# Crystals that contain tin: formation energy, volume per atom and density

VASP 6.6.1 was used to calculate the formation energy, volume per atom and density of 16 crystals that contain tin with r2SCAN+D3(BJ), and the results were entered in the table. Unlike the other columns, the mean atomic mass was derived from the formula rather than calculated.

| crystal | formation energy (eV/atom) | volume per atom (Å³) | density (g/cm³) | mean atomic mass (u) |
|---|---|---|---|---|
| MgCdSnO3 (P4mm) | -1.5486 | 15.71 | 5.347 | 51 |
| ZnCdSn2O4 (Pmm2) | -1.1966 | 16.75 | 5.940 | 60 |
| MgSnO2 (P4mm) | -1.9607 | 17.23 | 4.217 | 44 |
| MgSn5O6 (P4mm) | -1.5991 | 17.30 | 5.709 | 59 |
| TaSnS4 (P-3m1) | -0.7208 | 21.00 | 5.639 | 71 |
| NbSnS4 (P-3m1) | -0.8724 | 21.05 | 4.467 | 57 |
| NbSnS4 (P3m1) | -0.8698 | 21.28 | 4.420 | 57 |
| Zr3SnS8 (Cm) | -1.5097 | 23.04 | 3.896 | 54 |
| Zr2Sn2SeS7 (P3m1) | -1.2014 | 23.31 | 4.293 | 60 |
| SnSeS (Pm) | -0.4994 | 24.71 | 5.146 | 77 |
| TaSnSe4 (P2/m) | -0.6429 | 25.03 | 6.806 | 103 |
| ZrTiSn3Se10 (Cm) | -0.7853 | 25.48 | 5.583 | 86 |
| TaSn3Se8 (C2/m) | -0.5234 | 25.97 | 6.229 | 97 |
| Sn4Te3Se5 (P3m1) | -0.1016 | 27.04 | 6.410 | 104 |
| Hf2SnTe2Se4 (P3m1) | -0.9871 | 27.20 | 7.102 | 116 |
| TaPt2SnTe8 (P2/m) | -0.2724 | 27.88 | 8.491 | 143 |

Of the crystals listed, TaPt2SnTe8 had the largest volume per atom, 27.88 Å³, and MgCdSnO3 had the smallest volume per atom, 15.71 Å³. The table showed a tendency for crystals of higher mean atomic mass to have a larger volume per atom. Not every crystal followed this tendency. ZnCdSn2O4, with a mean atomic mass of 60 u, had a higher mean atomic mass than Zr3SnS8 (54 u), yet its volume per atom of 16.75 Å³ was smaller than the 23.04 Å³ of Zr3SnS8. With a mean atomic mass of 59 u, MgSn5O6 was close to Zr2Sn2SeS7 (60 u), but its volume per atom of 17.30 Å³ differed clearly from the 23.31 Å³ of Zr2Sn2SeS7.